Using the unnamed code, the electron affinity and minimum direct gap were calculated at the r2SCAN+D3(BJ) level for 7 films that contain zirconium, and the values are summarised in the following table.

| crystal | crystal structure | film | electron affinity (eV) | minimum direct gap (eV) |
|---|---|---|---|---|
| ZrO2(101) | P4_2/nmc | 11.8 Å | 2.9 | 4.3 |
| ScZrTaO6(100) | P4_2nm | 9.6 Å | 3.9 | 4.1 |
| ZrTiO4(100) | Pmma | 9.7 Å | 4.0 | 3.1 |
| ZrHfO4(100) | Pmmn | 5.4 Å | 1.9 | 3.1 |
| Zr5S2O8(101) | – | 15 Å, S at the surface | 4.8 | 2.6 |
| ZrSO(100) | P4/nmm | 9.0 Å | 4.2 | 1.9 |
| Zr5Se2O8(101) | – | 15 Å, Se at the surface | 4.6 | 1.6 |

Of the crystals considered, Zr5S2O8(101) has the largest electron affinity, at 4.8 eV, whereas ZrHfO4(100), at 1.9 eV, has the smallest. The electron affinity broadly decreases as the minimum direct gap increases across the table. The comparison of ScZrTaO6(100) with ZrHfO4(100) runs counter to this trend. Although ScZrTaO6(100) has the larger minimum direct gap of the two (4.1 eV against 3.1 eV), its electron affinity is larger (3.9 eV against 1.9 eV).